VASP 6.6.1 calculations with PBE provided the effective hole mass and band gap of the 13 crystals of three elements in the table.

\begin{tabular}{lrr}
\hline
crystal & hole mass (mₑ) & band gap (eV) \\
\hline
Mg2GeO4 (P-3m1) & 4.61 & 3.334 \\
BePdF6 (R-3) & 3.16 & 1.467 \\
CaLi2I4 (P-42m) & 1.74 & 4.053 \\
Li4S3O (P3m1) & 1.19 & 0.582 \\
Hf2N2O (Cc) & 1.10 & 2.419 \\
K5Sr2P3 (I4/mmm) & 0.63 & 0.432 \\
Zr3HfS8 (P1) & 0.49 & 0.764 \\
Al6AsP5 (P31m) & 0.41 & 1.901 \\
Y6AlN7 (C2/m) & 0.39 & 0.399 \\
GaBP2 (P3m1) & 0.32 & 0.374 \\
NaBiS2 (I4\_1/amd) & 0.15 & 0.900 \\
In2BN3 (P6\_3mc) & 0.14 & 0.304 \\
In8AsP7 (Cm) & 0.07 & 0.298 \\
\hline
\end{tabular}

The largest and smallest values of the band gap are those of CaLi2I4 (4.053 eV) and In8AsP7 (0.298 eV). Where the band gap is larger, the effective hole mass is mostly larger too. Contrary to this tendency, the effective hole mass of Al6AsP5 (0.41 mₑ) is smaller than that of Li4S3O (1.19 mₑ), even though the band gap of Al6AsP5 (1.901 eV) is larger than that of Li4S3O (0.582 eV).